## Computed density of states near the Fermi level and work function for films with (10-10) faces

The following table gives the density of states near the Fermi level and work function of 10 films with (10-10) faces, as calculated with PBE in GPAW 26.7.0 with local orbitals.

| crystal | crystal structure | film | DOS within 0.2 eV of the Fermi level (states/eV per atom) | work function (eV) |
|---|---|---|---|---|
| CuPt(10-10) | R-3m | 6.3 Å | 0.81 | 5.127 |
| NbN(10-10) | – | 8 Å, Nb at the surface | 0.47 | 3.585 |
| HfSi(10-10) | – | 13 Å, Si at the surface | 0.26 | 4.494 |
| Hf4Si3C(10-10) | – | 13 Å, C at the surface | 0.32 | 4.073 |
| TaN(10-10) | – | 8 Å, Ta at the surface | 0.37 | 4.329 |
| TiVC2(10-10) | R-3m | 5.2 Å | 0.60 | 4.072 |
| WSiC2(10-10) | P6_3mc | 10.8 Å | 0.30 | 4.384 |
| In(10-10) | R-3m | 9.3 Å | 0.46 | 3.846 |
| Hf4AlSi3(10-10) | – | 13 Å, Al at the surface | 0.48 | 4.059 |
| Ir(10-10) | hcp | 14.3 Å | 1.39 | 5.478 |

The density of states near the Fermi level was highest for Ir(10-10), at 1.39 states/eV per atom, and lowest for HfSi(10-10), at 0.26 states/eV per atom. For these crystals, the work function was not a useful guide to the density of states near the Fermi level, as the two showed no clear relation. Among the crystals in the table, 4 contain silicon. Their mean density of states near the Fermi level was 0.34 states/eV per atom, while that of the others was 0.68 states/eV per atom.